## Crystals of four elements, calculated longitudinal speed of sound, effective hole mass and elastic constant C13

Below are the longitudinal speed of sound, effective hole mass and elastic constant C13 of 8 crystals of four elements, as calculated using r2SCAN+D3(BJ) in the unnamed code.

| crystal | structure | longitudinal speed of sound (km/s) | hole mass (mₑ) | C13 (GPa) |
|---|---|---|---|---|
| YSc2GaN4 | I4/mmm | 8.3 | 0.4 | 139 |
| ScGaIn2O6 | R3 | 6.9 | 2.0 | 126 |
| ScGaAu2Se4 | P-3m1 | 3.4 | 0.5 | 48 |
| YScAlN3 | P3m1 | 8.7 | 0.4 | 97 |
| Al3Ga2InP6 | P31m | 6.7 | 0.3 | 42 |
| YSc2AlN4 | I4/mmm | 9.3 | 0.4 | 128 |
| ScGaAu2S4 | P-3m1 | 4.1 | 0.6 | 59 |
| YScGaN3 | P3m1 | 7.4 | 0.7 | 100 |

The highest elastic constant C13 belongs to YSc2GaN4 (139 GPa) and the lowest to Al3Ga2InP6 (42 GPa). A higher longitudinal speed of sound tends to go with a higher elastic constant C13, although not in every case. This does not hold for every pair. YScAlN3 has the higher longitudinal speed of sound (8.7 km/s against 6.9 km/s for ScGaIn2O6), yet its elastic constant C13 is lower: 97 GPa against 126 GPa. Whether each of these crystals can actually be prepared is not shown by such calculations, and some of them are purely hypothetical.